Calculations with SevenNet-0 in SevenNet 0.13.0 give the mean nearest-neighbour distance and density shown here. The set holds 13 crystals of space group P6/mmm. The formula fixes the mean atomic mass. It is not an output of the calculations.

| crystal | mean nearest-neighbour distance (Å) | mean atomic mass (u) | density (g/cm³) |
|---|---|---|---|
| MgCo6Ge6 | 2.446 | 62.6 | 7.9 |
| Zr | 2.993 | 91.2 | 6.5 |
| CoSn | 2.618 | 88.8 | 8.6 |
| FeSn | 2.667 | 87.3 | 8.0 |
| PrHg2 | 3.091 | 180.7 | 11.3 |
| ScNi5 | 2.440 | 56.4 | 7.3 |
| YbPt5 | 2.756 | 191.4 | 17.3 |
| FeGe | 2.476 | 64.2 | 7.4 |
| NaBi4IO6 | 2.383 | 90.2 | 5.8 |
| NbB2 | 2.017 | 38.2 | 6.8 |
| TiB2 | 1.963 | 23.2 | 4.5 |
| RbSrAu10 | 2.935 | 178.6 | 13.1 |
| YCo5 | 2.502 | 63.9 | 7.7 |

Of all the crystals here, PrHg2 has the largest mean nearest-neighbour distance. Its value is 3.091 Å. The smallest mean nearest-neighbour distance is that of TiB2, 1.963 Å. There is a tendency here. Crystals with a larger mean nearest-neighbour distance mostly show a higher mean atomic mass too. One exception is YCo5 compared with NaBi4IO6. The mean nearest-neighbour distance of YCo5 is larger (2.502 Å against 2.383 Å). Its mean atomic mass, 63.9 u, is still lower than the 90.2 u of NaBi4IO6.